Mean nearest-neighbour distance and band gap of crystals that contain sulfur

The table below lists the mean nearest-neighbour distance and band gap of 13 crystals that contain sulfur, calculated with AM05 in VASP.

| crystal | structure | mean nearest-neighbour distance (Å) | band gap (eV) |
|---|---|---|---|
| Mg2SeS | P-4m2 | 2.49 | 2.8 |
| Cd2SeS | R-3m | 2.75 | 0.0 |
| SrMgS2 | P4/mmm | 2.84 | 1.6 |
| VCu3Se2S2 | Cmm2 | 2.26 | 0.9 |
| Sn2SeS | P4/mmm | 2.93 | 0.0 |
| Li2S | antifluorite | 2.47 | 3.3 |
| Hg5Se2S3 | I-4m2 | 2.59 | 0.0 |
| In2NiS4 | spinel | 2.33 | 0.0 |
| Se3S | Im-3m | 2.73 | 0.0 |
| ZrS2 | Pca2_1 | 2.51 | 0.9 |
| LiMn2S4 | spinel | 2.32 | 0.0 |
| Ga4Ge2SeS | I-4 | 2.44 | 0.5 |
| Cu3AsSe2S2 | Cmm2 | 2.29 | 0.0 |

Across the table, the mean nearest-neighbour distance does not follow the band gap in any obvious way. Of all the crystals in the table, Sn2SeS has the largest mean nearest-neighbour distance (2.93 Å) and VCu3Se2S2 has the smallest mean nearest-neighbour distance (2.26 Å).

As is usual for AM05, the calculated band gaps tend to be smaller than measured ones.